Band gap and mean nearest-neighbour distance across crystals of space group I-4m2

Calculated band gap and mean nearest-neighbour distance for 13 crystals of space group I-4m2 follow. Method: rSCAN, program: GPAW.

```
crystal     band gap (eV)  mean nearest-neighbour distance (Å)
ZrHfSe4             0.294                               2.6473
AlB2N3              3.844                               1.6448
In3SbP2             0.285                               2.6176
AlIn2N3             0.882                               2.0352
AlB2As3             0.890                               2.1686
AlGa2As3            1.353                               2.4573
Al2InSbAs2          1.101                               2.5443
Ga3Sb2As            0.334                               2.5723
AlIn2As3            0.757                               2.5550
AlGa2As2P           1.783                               2.4194
SiSn                0.000                               2.7819
AlGa2N3             2.922                               1.9282
Al2GaP3             1.924                               2.3675
```

Of all entries, AlB2N3 shows the largest band gap (3.844 eV) and SiSn the smallest (0.000 eV). Crystals with a larger mean nearest-neighbour distance mostly have a smaller band gap. The tendency does not hold for AlGa2As3 and AlIn2N3. Despite a larger mean nearest-neighbour distance (2.4573 Å against 2.0352 Å), AlGa2As3 has a larger band gap, 1.353 eV against 0.882 eV. For the 3 crystals that contain nitrogen, the mean band gap comes to 2.549 eV. The other crystals give 0.872 eV.